Minimum optical phonon frequency and mean nearest-neighbour distance computed for crystals of space group P-6m2

For 12 crystals of space group P-6m2, the minimum optical phonon frequency and mean nearest-neighbour distance were calculated with LDA in CP2K and are given in the table.

\begin{tabular}{lrr}
\hline
crystal & min. optical phonon at Γ (cm⁻¹) & mean nearest-neighbour distance (Å) \\
\hline
In3Br2Cl & 32.1 & 3.1406 \\
MoSnTe4 & 10.9 & 2.8770 \\
Ca2PBr & 93.0 & 2.8326 \\
InTe & 17.8 & 2.7865 \\
LaAlGa & 79.4 & 2.7532 \\
InS & 23.8 & 2.5041 \\
ZrMoS4 & 26.0 & 2.4632 \\
Zn2PCl & -66.7 & 2.4043 \\
Ni2AsP & 116.6 & 2.3329 \\
Cr3Ge2 & 112.7 & 2.2927 \\
GaBP2 & -220.3 & 2.0679 \\
Al2CO & 311.9 & 1.9721 \\
\hline
\end{tabular}

No clear relation between the minimum optical phonon frequency and the mean nearest-neighbour distance is seen in this table. In3Br2Cl has the largest mean nearest-neighbour distance of the table, 3.1406 Å, and Al2CO the smallest, 1.9721 Å. Negative entries among the phonon frequencies stand for imaginary modes, which show that the structure is unstable in this form.